Here we collect 11 point defects in crystals that contain tin. For each one the table gives the maximum gap near the Fermi level and outward shift of the neighbours, calculated with rev-vdW-DF2 using VASP.

```
crystal,crystal structure,defect,max. gap near the Fermi level (eV),mean outward shift of neighbours (Å)
GeSnTeS,R3m,"Ge-on-Sn antisite, cell of 28 atoms",0.421,-0.164
PtSnS4,P-3m1,"Pt vacancy, cell of 23 atoms",0.286,-0.149
SnSeS,P3m1,"S-on-Sn antisite (next to 6 Se), cell of 24 atoms",0.287,-0.096
PtSnSe2S2,P3m1,"Pt-on-Se antisite (site 1 of 2), cell of 24 atoms",0.576,-0.093
SnPbO2,P4/nmm,"Sn-on-Pb antisite, +1.6% biaxial strain in the (001) plane, cell of 32 atoms",0.884,-0.081
SnSb2Te4,R-3m,"Sb vacancy, cell of 27 atoms",0.398,-0.024
Ge2SnTe2Se,P3m1,"Ge vacancy (next to 3 Se and 3 Te), cell of 23 atoms",0.554,-0.008
MgSnO2,Pm,"Mg-on-Sn antisite (site 1 of 3), cell of 24 atoms",1.476,0.016
HfSnS4,P3m1,"Hf vacancy, cell of 23 atoms",1.128,0.051
MgSn3O4,I4mm,"Mg-on-Sn antisite (site 2 of 2), cell of 32 atoms",1.576,0.067
GeSnO2,P4/nmm,"Sn-on-Ge antisite, cell of 32 atoms",0.725,0.075
```

The maximum gap near the Fermi level ranges from 0.286 eV for the Pt vacancy in PtSnS4 up to 1.576 eV for the Mg-on-Sn antisite in MgSn3O4. Crystals with a larger outward shift of the neighbours tend to have a larger maximum gap near the Fermi level as well, though not in every case. Not every pair follows this. For the Sn-on-Ge antisite in GeSnO2 the outward shift of the neighbours is 0.075 Å and the maximum gap near the Fermi level is 0.725 eV. For the Mg-on-Sn antisite in MgSnO2 they are 0.016 Å and 1.476 eV. So the larger outward shift of the neighbours here comes with the smaller maximum gap near the Fermi level. Averaged over the 4 crystals that contain oxygen, the maximum gap near the Fermi level is 1.165 eV, compared with 0.521 eV for the rest.